Calculations with SevenNet-0 in SevenNet 0.13.0 gave the longitudinal speed of sound, maximum zone-centre phonon frequency without LO shift and Debye temperature of the 19 crystals that contain copper in this table.

| crystal | longitudinal speed of sound (km/s) | max. phonon at Γ, no LO shift (cm⁻¹) | elastic Debye temperature (K) |
|---|---|---|---|
| CuAuSn8 (C222) | 2.7 | 130.6 | 112.04 |
| Cu5Au3Sn8 (P-3m1) | 3.2 | 200.1 | 157.45 |
| MnCuTe2 (R-3m) | 3.7 | 170.1 | 221.90 |
| Hf2CoCu (P4/mmm) | 3.7 | 146.5 | 176.30 |
| K2CuAuO4 (Amm2) | 3.7 | 587.5 | 237.84 |
| In3Cu5 (P-6m2) | 3.7 | 210.9 | 176.65 |
| TiZnCu2Se4 (I-42m) | 3.9 | 289.8 | 201.39 |
| Cu7HgTe2S6 (P3m1) | 3.9 | 329.8 | 158.96 |
| NiCu7Ag2Pt2 (Pmmm) | 4.2 | 236.5 | 267.98 |
| AlCuAg (half-Heusler) | 4.2 | 226.3 | 178.83 |
| NiCu2Ag (P4mm) | 4.4 | 243.5 | 257.21 |
| Ti2CuAg (P3m1) | 4.4 | 239.2 | 211.25 |
| La2VCuS6 (Fm-3m) | 4.8 | 443.3 | 251.55 |
| Zn2CuGeO4 (R3m) | 4.8 | 526.1 | 273.79 |
| CoCu (R-3m) | 5.0 | 250.8 | 354.49 |
| Co4Cu (Cm) | 5.0 | 254.1 | 350.96 |
| LiCuSi (P-62m) | 5.4 | 413.2 | 349.31 |
| MgCuO2 (Pm) | 5.5 | 540.5 | 288.61 |
| Sr2CuAsO6 (Fm-3m) | 5.7 | 656.2 | 437.73 |

Where the Debye temperature is higher, the longitudinal speed of sound tends to be higher as well. K2CuAuO4 and AlCuAg go against it. Although the Debye temperature of K2CuAuO4 (237.84 K) is higher than that of AlCuAg (178.83 K), its longitudinal speed of sound (3.7 km/s) is lower than the 4.2 km/s of AlCuAg.